# The minimum direct gap and electron affinity of films that contain indium

In this table you will find 8 films that contain indium. I computed their minimum direct gap and electron affinity with LDA, running GPAW 26.7.0. Before these calculations, the structures had been relaxed with another method, namely r2SCAN.

```
crystal,crystal structure,film,minimum direct gap (eV),electron affinity (eV)
Li2InSbSe4(100),I-4m2,8.4 Å,0.25,4.666
InN(10-10),wurtzite,9.2 Å,0.32,5.128
CuInS2(110),I-42d,7.8 Å,0.68,4.694
InSb(110),zinc blende,9.3 Å,0.76,3.929
GaInAs2(11-20),P3m1,8.3 Å,1.12,4.223
InCl(100),Cmcm,8.6 Å,1.74,3.753
InI(100),Cmcm,7.1 Å,1.87,3.634
GaInF6(11-20),R-3,12.9 Å,3.11,6.857
```

The minimum direct gap ranges from 0.25 eV for Li2InSbSe4(100) up to 3.11 eV for GaInF6(11-20). I can make out no clear relation between minimum direct gap and electron affinity in this table.